The table below collects the bulk modulus, transverse speed of sound and longitudinal speed of sound for 9 crystals that contain tantalum. Every value comes from a PET-OMat-S calculation carried out in UPET 0.3.1.

```
crystal     structure  bulk modulus (GPa)  transverse speed of sound (km/s)  longitudinal speed of sound (km/s)
TaAl3Ni2       P4/mmm                 159                               3.1                                 5.8
TaNi2PtSi4         Pm                 163                               2.3                                 5.1
TiTaSi         P3_212                 165                               3.1                                 5.6
TiTaC             R3m                 173                               2.2                                 4.9
TaNb           P4/nmm                 177                               1.1                                 4.0
TaV2W         Heusler                 201                               1.5                                 4.3
TaNbNiMo3        Cmm2                 214                               2.5                                 5.3
Ta2OsW        Heusler                 266                               2.6                                 4.9
HfTa2C3          Immm                 286                               3.7                                 6.3
```

In this table, the transverse speed of sound and the bulk modulus show no clear relation to each other. The bulk modulus is highest for HfTa2C3, with 286 GPa, and lowest for TaAl3Ni2, with 159 GPa.